For 10 films that contain antimony, we collect here the minimum direct gap and ionisation energy as calculated with LDA using CP2K 2026.2. Before these calculations, all structures were relaxed with r2SCAN.

| crystal | crystal structure | film | minimum direct gap (eV) | ionisation energy (eV) |
|---|---|---|---|---|
| InSb(10-10) | wurtzite | 4.0 Å | 1.368 | 5.05 |
| Ga5Sb2As2P(11-20) | R3m | 8.2 Å | 1.122 | 4.95 |
| Al2GaInSb4(010) | Cm | 4.4 Å | 1.393 | 5.17 |
| AlInBSb3(010) | Cm | 4.2 Å | 1.295 | 5.12 |
| Al2GaInSbAs3(010) | Cm | 4.2 Å | 1.764 | 5.42 |
| Na3SbS4(001) | I-43m | 17.8 Å | 1.829 | 6.17 |
| In5Sb2As3(100) | I-4m2 | 4.4 Å | 0.876 | 4.87 |
| RbSbF6(11-20) | R-3 | 11.6 Å | 5.008 | 9.94 |
| GaIn2Sb3(010) | Imm2 | 13.5 Å | 0.248 | 4.58 |
| CaZn2Sb2(10-11) | P-3m1 | 13.6 Å | 0.410 | 4.09 |

Among these crystals, RbSbF6(11-20) has the highest ionisation energy at 9.94 eV, while CaZn2Sb2(10-11) has the lowest at 4.09 eV. Broadly, crystals with a higher ionisation energy also tend to have a larger minimum direct gap. Not every crystal follows this pattern. Compare AlInBSb3(010) and InSb(10-10), whose ionisation energy values are 5.12 eV and 5.05 eV, respectively. Although the ionisation energy of AlInBSb3(010) is higher, its minimum direct gap (1.295 eV) is smaller than that of InSb(10-10) (1.368 eV).